This table contains calculated lattice parameter a and Drude plasma energy for 10 crystals with the hcp structure. Method: PBEsol. Code: Quantum ESPRESSO.

| crystal | a (Å) | Drude plasma energy (eV) |
|---|---|---|
| Fe | 2.428 | 6.997 |
| Ru | 2.691 | 8.921 |
| Al | 2.822 | 12.831 |
| Ag | 2.863 | 9.042 |
| Cd | 2.961 | 8.115 |
| Li | 3.034 | 6.531 |
| Hf | 3.162 | 4.251 |
| Zr | 3.181 | 4.146 |
| Sc | 3.277 | 3.946 |
| Y | 3.599 | 4.182 |

The table shows a broad inverse relation between lattice parameter a and Drude plasma energy: a larger lattice parameter a usually accompanies a lower Drude plasma energy. The trend does not hold for Ag relative to Fe: lattice parameter a 2.863 Å against 2.428 Å, Drude plasma energy 9.042 eV against 6.997 eV. The crystal with the larger lattice parameter a thus has the higher Drude plasma energy. The lattice parameter a is largest for Y and smallest for Fe, at 3.599 Å and 2.428 Å respectively.